Here we collect effective hole mass and minimum direct gap of 18 crystals that contain aluminium, each value calculated with optB88-vdW using SIESTA. The structures come from an earlier relaxation with PBEsol, a different method from the one used here.

```
crystal              hole mass (mₑ)  minimum direct gap (eV)
Y4AlN5 (R-3m)                 0.406                      1.0
AlGa3In2N6 (P31m)             0.398                      1.4
La2YAl3O9 (Cmmm)              0.862                      3.6
InAlSb2 (Cm)                  0.100                      0.5
Al4As3P (R3m)                 0.274                      2.2
Sc3AlN4 (I4/mmm)              0.333                      0.4
AlGaIn2O6 (P-6m2)             1.803                      2.1
Al3GaIn2P6 (P-4m2)            0.269                      1.7
Al2GaIn2P5 (Cm)               0.266                      1.8
Al2GaN3 (P3m1)                0.710                      3.1
LuYAl2O6 (P-3m1)              1.259                      4.1
Al6InSb5As2 (Imm2)            0.170                      0.9
Sc2Al2InN5 (I4/mmm)           0.343                      0.8
AlGaAsP (Pm)                  0.225                      1.5
AlInS3 (C2/m)                 0.372                      1.1
AlInAs2 (P3m1)                0.151                      0.5
AlGa4As4P (R3m)               0.129                      0.9
AlGaIn2O6 (R3)                1.721                      2.3
```

For the effective hole mass, AlGaIn2O6 (P-6m2) leads the table with 1.803 mₑ, and InAlSb2 comes last with 0.100 mₑ. The minimum direct gap and the effective hole mass tend to rise together here: a larger minimum direct gap usually comes with a larger effective hole mass. Not every pair follows the pattern. For Al4As3P and Y4AlN5, the minimum direct gaps are 2.2 eV and 1.0 eV, so Al4As3P has the larger minimum direct gap, yet the effective hole masses are 0.274 mₑ and 0.406 mₑ, and the effective hole mass of Al4As3P is the smaller one. For the 4 entries that contain oxygen, the mean effective hole mass comes to 1.411 mₑ. The other entries give 0.296 mₑ.